For 6 crystals that contain phosphorus we calculated the band gaps with HSEsol, using VASP. The results are collected in the table below. Keep in mind that the geometries come from an earlier relaxation with PBEsol. The mean atomic mass follows from the formula, so it does not depend on the method used.

| crystal | band gap (eV) | mean atomic mass (u) |
|---|---|---|
| B6P (R-3m) | 3.22 | 13.69 |
| AlGaInP3 (P3m1) | 1.95 | 50.74 |
| BaCd2P2 (P-3m1) | 1.53 | 84.82 |
| GaIn2P3 (P3m1) | 1.35 | 65.38 |
| Ga2In2SbP3 (Pmm2) | 0.56 | 72.97 |
| AuAsPI (Pmm2) | 0.00 | 107.44 |

The table shows an inverse tendency between band gap and mean atomic mass. A larger band gap mostly comes with a lower mean atomic mass. When BaCd2P2 and GaIn2P3 are compared, the tendency is reversed: BaCd2P2 has the larger band gap, 1.53 eV against 1.35 eV, yet its mean atomic mass is higher, 84.82 u against 65.38 u. The largest band gap in the table belongs to B6P, and the smallest band gap belongs to AuAsPI.